Crystals that contain magnesium, Young's modulus, formation energy and mean nearest-neighbour distance

For 13 crystals that contain magnesium I calculated the Young's modulus, formation energy and mean nearest-neighbour distance with SevenNet-l3i5+D3(BJ), using SevenNet. The results are in the table below. Whether these crystals can all be made is outside what the calculations show, and a few of them exist only on paper.

| crystal | structure | Young's modulus (GPa) | formation energy (eV/atom) | mean nearest-neighbour distance (Å) |
|---|---|---|---|---|
| Mg2GeSnO6 | R3 | 242.0 | −2.1697 | 1.96 |
| Mg2TiSiO6 | R3 | 239.3 | −2.8838 | 1.86 |
| Mg2SiGeN4 | Pc | 230.2 | −1.0311 | 1.84 |
| Mg2ZnO3 | P2_1/m | 224.6 | −2.3498 | 2.11 |
| Li2MgSb2O7 | I4/mmm | 172.0 | −1.7398 | 2.02 |
| MgZnCdO3 | P2_1/m | 152.4 | −1.7117 | 2.14 |
| Mg2Ga2O5 | P2_1/m | 123.4 | −2.2782 | 1.88 |
| MgZn3F8 | Immm | 96.1 | −2.6628 | 2.02 |
| MgZn2CdO4 | Pm | 87.8 | −1.6321 | 2.01 |
| MgZn4CdTe6 | Cm | 39.8 | −0.4439 | 2.67 |
| Mg3Sb2 | P-3m1 | 39.5 | −0.3387 | 2.86 |
| MgZnHgTe3 | C222 | 36.3 | −0.4251 | 2.72 |
| Mg2PBr | R3m | 27.2 | −0.8254 | 2.47 |

Crystals with a larger mean nearest-neighbour distance mostly have a lower Young's modulus, though not in every case. One case against the trend: for Mg2ZnO3 the mean nearest-neighbour distance is 2.11 Å and the Young's modulus is 224.6 GPa, for Mg2Ga2O5 the mean nearest-neighbour distance is 1.88 Å and the Young's modulus is 123.4 GPa. The larger mean nearest-neighbour distance here comes with the higher Young's modulus. Of all entries, Mg2GeSnO6 has the highest Young's modulus, at 242.0 GPa, and Mg2PBr has the lowest, at 27.2 GPa. For Mg2TiSiO6 the mean nearest-neighbour distance is 1.86 Å and for Mg2Ga2O5 it is 1.88 Å, nearly the same, while the Young's modulus is 239.3 GPa for Mg2TiSiO6 and 123.4 GPa for Mg2Ga2O5. Of the entries, 7 contain oxygen. Their mean Young's modulus is 177.4 GPa, while the other crystals come to 78.2 GPa.